## Calculated refractive index, static permittivity and lattice parameter a for crystals of space group I-42m that contain tellurium

This page lists the refractive index, static permittivity and lattice parameter a of 9 crystals of space group I-42m that contain tellurium. I calculated all values with r2SCAN in the unnamed plane-wave code.

| crystal | long-wavelength refractive index | static relative permittivity | a (Å) |
|---|---|---|---|
| BaNa2SiTe4 | 2.33 | 10.83 | 8.07 |
| NaMg2AlTe4 | 2.24 | 7.32 | 6.75 |
| NaZn2AlTe4 | 2.56 | 9.47 | 6.43 |
| Mg2AlAgTe4 | 2.46 | 8.17 | 6.43 |
| Mg2ZnHgTe4 | 2.66 | 11.02 | 6.41 |
| Mg2AlAuTe4 | 2.65 | 9.77 | 6.37 |
| Zn2AlAgTe4 | 2.80 | 10.26 | 6.23 |
| Mg2AlCuTe4 | 2.55 | 8.51 | 6.23 |
| Zn2AlCuTe4 | 2.87 | 10.41 | 6.08 |

Crystals with a higher refractive index mostly have a smaller lattice parameter a, though not in every case. One exception is Mg2ZnHgTe4: its refractive index is higher than that of Mg2AlCuTe4 (2.66 against 2.55), yet its lattice parameter a is larger (6.41 Å against 6.23 Å). Lattice parameter a ranges from 6.08 Å for Zn2AlCuTe4 up to 8.07 Å for BaNa2SiTe4. Down the group there is no simple trend in lattice parameter a: Mg2AlCuTe4 6.23 Å, Mg2AlAgTe4 6.43 Å, Mg2AlAuTe4 6.37 Å. For the crystals that contain sodium, 3 in all, the lattice parameter a averages 7.08 Å. For the remaining ones it averages 6.29 Å.